## Table of longitudinal speed of sound, shear modulus and mean nearest-neighbour distance for crystals that contain lutetium

For 18 crystals that contain lutetium, longitudinal speed of sound, shear modulus and mean nearest-neighbour distance were calculated with MACE-MPA-0+D3(BJ) in MACE and are given in the table.

| crystal | structure | longitudinal speed of sound (km/s) | shear modulus (GPa) | mean nearest-neighbour distance (Å) |
|---|---|---|---|---|
| Lu2Si2O7 | P2_1/m | 5.8 | 70 | 1.721 |
| LuInSi2O7 | C2 | 6.5 | 66 | 1.733 |
| LuYSi2O7 | C2 | 6.7 | 64 | 1.743 |
| LuAl2InO6 | Cm | 6.3 | 67 | 1.847 |
| LuYAl2O6 | P-3m1 | 7.0 | 86 | 1.929 |
| LuYAl2O6 | Imm2 | 6.7 | 89 | 1.949 |
| LuScTa2O8 | P2 | 5.4 | 62 | 1.966 |
| LuTaO4 | Immm | 5.8 | 83 | 2.004 |
| LuSc2AlO6 | P-6m2 | 6.9 | 67 | 2.008 |
| Lu2ScGaO6 | P-6m2 | 6.0 | 75 | 2.035 |
| LuGaO3 | R32 | 5.8 | 74 | 2.054 |
| Lu2YGaO6 | P-6m2 | 5.6 | 62 | 2.084 |
| LuScO3 | R32 | 6.2 | 82 | 2.118 |
| Lu4SO5 | C2 | 4.5 | 49 | 2.191 |
| LuY3O6 | R3 | 6.1 | 65 | 2.213 |
| LuYO3 | P2_1/m | 5.4 | 52 | 2.216 |
| LaLuY2O6 | Cm | 5.3 | 47 | 2.239 |
| K2LaLuTe4 | C2/m | 3.0 | 16 | 3.167 |

A tendency showed between longitudinal speed of sound and shear modulus: the two mostly rose together. Against this tendency, LuYSi2O7 had a higher longitudinal speed of sound than LuTaO4 (6.7 km/s and 5.8 km/s) but a lower shear modulus (64 GPa and 83 GPa). LuSc2AlO6 and LuScO3 were a further exception: LuSc2AlO6 had the higher longitudinal speed of sound (6.9 km/s against 6.2 km/s), yet its shear modulus was lower than that of LuScO3 (67 GPa against 82 GPa).